## On the density and lattice parameter a of crystals of space group Fm-3m that contain calcium

For 8 crystals of space group Fm-3m that contain calcium, the density and lattice parameter a were calculated in VASP with PBEsol, and the table collects the results. The mean atomic mass needed no calculation beyond the formula.

```
crystal  mean atomic mass (u)  density (g/cm³)   a (Å)
CaSiI6                    104             3.65  11.477
Sr3Ca                      76             2.60   9.176
CaPbCl6                    57             2.67  10.466
CaPtCl6                    56             2.98   9.995
Ca3Y                       52             2.35   8.386
Ca3Mg                      36             1.72   8.236
CaGeH6                     15             1.73   7.700
CaSiH6                      9             1.17   7.504
```

For lattice parameter a, the extremes were CaSiI6 at 11.477 Å and CaSiH6 at 7.504 Å. Crystals with a larger lattice parameter a mostly had a higher density as well. CaPbCl6 and CaPtCl6 went against this. CaPbCl6 had the larger lattice parameter a, 10.466 Å against 9.995 Å, but its density, 2.67 g/cm³, was lower than the 2.98 g/cm³ of CaPtCl6.